# Calculated substitution energy and distance to the site's neighbours for point defects in crystals that contain germanium

The table below lists substitution energy and distance to the site's neighbours for 15 point defects in crystals that contain germanium, calculated with PBEsol in GPAW 26.7.0.

| crystal | crystal structure | defect | substitution energy (eV) | mean distance to neighbours (Å) |
|---|---|---|---|---|
| Ge3Sn2C | P3m1 | N-doped, cell of 24 atoms | -0.990 | 1.9590 |
| Ge2TeS | Cm | Al-doped, cell of 36 atoms | -0.425 | 2.7047 |
| Ti2Zn3Ge3 | C2/m | Li-doped, cell of 24 atoms | -0.026 | 2.7736 |
| SiGe7 | R3 | As-doped, cell of 32 atoms | 0.037 | 2.4983 |
| Si5GeSn2 | Cmm2 | Ga-doped, cell of 32 atoms | 0.088 | 2.5063 |
| Ge | R-3 | Ga-doped, cell of 32 atoms | 0.092 | 2.4916 |
| Si3GeC2 | Pmm2 | B-doped, cell of 24 atoms | 0.252 | 1.6885 |
| Si7Ge | Cm | Ga-doped, cell of 32 atoms | 0.543 | 2.3963 |
| SiGe | zinc blende | B-doped, cell of 32 atoms | 0.760 | 2.1222 |
| Si5Ge7 | P3m1 | Sb-doped, cell of 36 atoms | 0.783 | 2.6208 |
| Si7Ge9 | P3m1 | Sb-doped, cell of 48 atoms | 0.904 | 2.5994 |
| Si3Ge5 | R3m | B-doped, cell of 32 atoms | 0.941 | 2.1501 |
| WSiGe | I4mm | Cu-doped, cell of 27 atoms | 1.208 | 2.6586 |
| Si5Ge | C2/m | Bi-doped, cell of 36 atoms | 1.330 | 2.6538 |
| ZnGeCS | I2_12_12_1 | I-doped, cell of 32 atoms | 2.149 | 2.7029 |

Of all entries, Li-doped Ti2Zn3Ge3 shows the largest distance to the site's neighbours and B-doped Si3GeC2 the smallest: 2.7736 Å against 1.6885 Å. No clear link between distance to the site's neighbours and substitution energy appears in these data.

The 3 crystals that contain carbon have a mean distance to the site's neighbours of 2.1168 Å. The others average 2.5146 Å. With almost equal distance to the site's neighbours (2.7047 Å, 2.7029 Å), Al-doped Ge2TeS and I-doped ZnGeCS still differ in substitution energy, at -0.425 eV and 2.149 eV.

Defect energies are given for neutral defects, with atoms exchanged with the pure elements.